Calculated with mBJ in VASP 6.6.1: band gap and effective electron mass of 6 crystals of four elements. Before these calculations, all structures had been relaxed with PBE+D3(BJ). No calculation went into the mean atomic mass. It is taken from the formula.

```
crystal	structure	band gap (eV)	mean atomic mass (u)	electron mass (mₑ)
BiSbTeSe2	R3m	0.689	123.3	0.15
BiSbTeS2	R3m	1.234	104.5	0.20
As2SeSI2	Pmn2_1	1.499	85.8	0.29
Sb2SeSI2	Pmn2_1	1.851	101.4	0.39
LiInH2F2	R3m	4.870	27.0	0.76
MoGeAs2F4	Amm2	1.025	49.3	1.08
```

1.08 mₑ for MoGeAs2F4 is the largest effective electron mass listed. The smallest is 0.15 mₑ, for BiSbTeSe2. Mostly, the mean atomic mass is lower in crystals whose effective electron mass is larger. Sb2SeSI2 and As2SeSI2 go against this. Sb2SeSI2 has the larger effective electron mass (0.39 mₑ against 0.29 mₑ), yet its mean atomic mass is higher: 101.4 u against 85.8 u. Averaged over the 3 crystals that contain antimony, the effective electron mass comes to 0.25 mₑ. Over the others it comes to 0.71 mₑ.

These results say nothing about whether each crystal can be made. A few exist only on paper.